This section reports the density and mean nearest-neighbour distance of 14 crystals that contain indium. The values were calculated with MACE 0.3.16, using MACE-MPA-0. Mean atomic masses were derived from the formulas and are not outputs of the calculations.

```
crystal	density (g/cm³)	mean atomic mass (u)	mean nearest-neighbour distance (Å)
InPb (I-4m2)	8.69	161	3.16
InSbTe3 (Cc)	5.31	124	2.84
In4Sb3P (Cm)	5.30	107	2.72
Ga6InSb7 (Imm2)	5.36	99	2.70
In2CdSe4 (P-42m)	5.07	94	2.66
AlIn6As3P4 (R3m)	4.69	76	2.56
Sc2GaInS6 (R3)	3.70	47	2.50
GaInAsP (P222_1)	4.80	73	2.49
Ga5InAs3P3 (Pm)	4.67	65	2.42
Hf5InN6 (C2/m)	12.73	91	2.27
Sc3Ga2InN6 (R3)	4.77	39	2.03
InCuO (Aem2)	6.20	65	2.01
Mg3GaInO6 (R3m)	4.37	32	1.99
ScInB2O6 (R32)	4.35	28	1.54
```

A broad positive relation between density and mean atomic mass is observed: a higher density mostly goes with a higher mean atomic mass. Compare Hf5InN6 and InSbTe3: the density is higher for Hf5InN6 (12.73 g/cm³ against 5.31 g/cm³), whereas the mean atomic mass of Hf5InN6 is lower (91 u against 124 u). This does not follow the tendency. The volume per atom is 38.7 Å³ for InSbTe3 and 11.9 Å³ for Hf5InN6. This difference accounts for the lower density of InSbTe3, even though its atoms are heavier. The densities range from 3.70 g/cm³ for Sc2GaInS6 to 12.73 g/cm³ for Hf5InN6.